We look at 7 crystals of two elements. The table gives their density of states near the Fermi level and Fermi velocity. The values were calculated in Quantum ESPRESSO with PBE+D3(BJ). The structures used here come from an earlier relaxation with PBEsol. The mean atomic mass was worked out from the formula. It is not a result of the calculations.

```
crystal	structure	DOS within 0.2 eV of the Fermi level (states/eV per atom)	mean Fermi velocity (×10⁵ m/s)	mean atomic mass (u)
Al3Ag	P-6m2	0.33	10.383	47
ZnCu	P4/mmm	0.25	13.317	64
SnC	rock salt	0.42	6.500	65
SnC	WC type	0.47	7.943	65
InSi	wurtzite	0.45	8.148	71
MgAu	CsCl type	0.27	13.058	111
AgAu	NiAs type	0.27	8.231	152
```

The density of states near the Fermi level ranges from 0.25 states/eV per atom for ZnCu to 0.47 states/eV per atom for SnC (WC type). Sort the crystals by density of states near the Fermi level. The Fermi velocity then mostly falls. So a higher density of states near the Fermi level tends to mean a lower Fermi velocity. The trend has exceptions. One is Al3Ag. Its density of states near the Fermi level is 0.33 states/eV per atom, above the 0.27 states/eV per atom of AgAu. But its Fermi velocity, 10.383 ×10⁵ m/s, is higher than the 8.231 ×10⁵ m/s of AgAu.